## Values of minimum direct gaps in crystals that contain selenium

The following table gives calculated minimum direct gaps for 10 crystals that contain selenium. The calculations used PBEsol as implemented in FLEUR. Before these calculations, the structures had been relaxed using LDA. The column for mean atomic mass reflects only the formula of each crystal, not any calculated property.

```
crystal   structure  minimum direct gap (eV)  mean atomic mass (u)
ScInSe3    P6_3/mmc                    0.215                  79.3
Cd2TeSe        P3m1                    0.244                 107.8
Cd3Te2Se       P3m1                    0.292                 111.9
Zn2TeSe        P3m1                    0.588                  84.3
CdSe       wurtzite                    0.621                  95.7
Cd2SeS       Pmn2_1                    0.780                  84.0
BiSeI          Pnma                    1.429                 138.3
BiSeCl         Pnma                    1.643                 107.8
MgZnSe2         R3m                    1.676                  61.9
SrSe      rock salt                    2.565                  83.3
```

Of all entries, the largest minimum direct gap belongs to SrSe (2.565 eV) and the smallest minimum direct gap to ScInSe3 (0.215 eV). The table shows no clear relation between the mean atomic mass and the minimum direct gap. The mean atomic mass hardly distinguishes Zn2TeSe from SrSe, at 84.3 u and 83.3 u, whereas the minimum direct gap differs clearly: 0.588 eV against 2.565 eV.